## Calculated Young's modulus, bulk modulus, maximum zone-centre phonon frequency without LO shift and Poisson's ratio of crystals that contain germanium

Here we look at 13 crystals that contain germanium. For each one, the Young's modulus, bulk modulus, maximum zone-centre phonon frequency without LO shift and Poisson's ratio were calculated with PET-OMat-S, using UPET.

| crystal | structure | Young's modulus (GPa) | bulk modulus (GPa) | max. phonon at Γ, no LO shift (cm⁻¹) | Poisson's ratio |
|---|---|---|---|---|---|
| Ir2SiGe | P2_1 | 181 | 210.21 | 306.98 | 0.356 |
| Ti4AlGeC2 | P-6m2 | 262 | 143.56 | 639.19 | 0.196 |
| Ni2Ru2SiGe | P3m1 | 159 | 215.24 | 276.46 | 0.377 |
| NiGeTeS | R3m | 76 | 67.97 | 204.17 | 0.313 |
| NiPtGe | Pmn2_1 | 72 | 151.90 | 297.58 | 0.421 |
| W3MoSi7Ge | Pm | 367 | 205.92 | 414.65 | 0.203 |
| Ag2GeTe3 | Cmc2_1 | 32 | 39.00 | 213.52 | 0.364 |
| Ta3Si5Ge | Cm | 276 | 168.16 | 338.48 | 0.227 |
| HfGeO4 | Pmn2_1 | 283 | 206.59 | 781.24 | 0.271 |
| Mo10Si3Ge3 | Fmm2 | 272 | 216.47 | 411.77 | 0.291 |
| MnNi4Ge3 | Im-3m | 89 | 141.62 | 247.39 | 0.396 |
| Pt3IrSi2Ge2 | Pm | 174 | 168.00 | 384.56 | 0.327 |
| CoPdSiGe | Pmm2 | 138 | 155.80 | 345.13 | 0.353 |

In most cases, a crystal whose maximum zone-centre phonon frequency without LO shift is higher also has a higher Young's modulus. Not every pair follows this. The Young's modulus of Ti4AlGeC2 (262 GPa) is lower than that of Ta3Si5Ge (276 GPa), even though Ti4AlGeC2 has a higher maximum zone-centre phonon frequency without LO shift, 639.19 cm⁻¹ against 338.48 cm⁻¹.

The maximum zone-centre phonon frequency without LO shift of Ta3Si5Ge is 338.48 cm⁻¹, very close to the 345.13 cm⁻¹ of CoPdSiGe. Their Young's modulus, on the other hand, is quite different, at 276 GPa and 138 GPa. The 4 crystals that contain nickel have a mean maximum zone-centre phonon frequency without LO shift of 256.40 cm⁻¹, while the rest have a mean of 426.17 cm⁻¹. The highest maximum zone-centre phonon frequency without LO shift in this table is that of HfGeO4, 781.24 cm⁻¹, while the lowest is that of NiGeTeS, 204.17 cm⁻¹.